## Crystals that contain sulfur compared by volume per atom and density

For 12 crystals that contain sulfur the table gives volume per atom and density. The numbers were calculated with PBE, run in VASP.

```
crystal,structure,volume per atom (Å³),density (g/cm³)
Fe4TeS7,R3,14.14,5.63
CuRh2S4,spinel,17.15,5.50
Zn4S3O,P-43m,18.00,4.31
Ta2S5,Pmm2,22.86,5.42
MgHg3Pb2S6,P4/mmm,23.12,7.38
Mg3Zn2Cd3Se3S5,Cm,24.71,3.94
Zn3Hg5SeS7,P3m1,24.78,6.29
HgPbSeS,R3m,25.87,8.32
MgCdSeS,Cm,26.40,3.90
Cd8SeS7,P3m1,26.54,4.70
Cd4Hg2Se5S,P3m1,29.51,5.99
Pb5Te4S,R3m,44.24,5.93
```

Knowing the volume per atom here tells you little about the density. Density is the mean atomic mass divided by the volume per atom. With the mass in u and the volume in Å³, multiplying by 1.6605 gives g/cm³. The volume per atom spans from Fe4TeS7, at 14.14 Å³, to Pb5Te4S, at 44.24 Å³. Mg3Zn2Cd3Se3S5 and Zn3Hg5SeS7 match in volume per atom, 24.71 Å³ to 24.78 Å³, yet differ clearly in density, 3.94 g/cm³ to 6.29 g/cm³.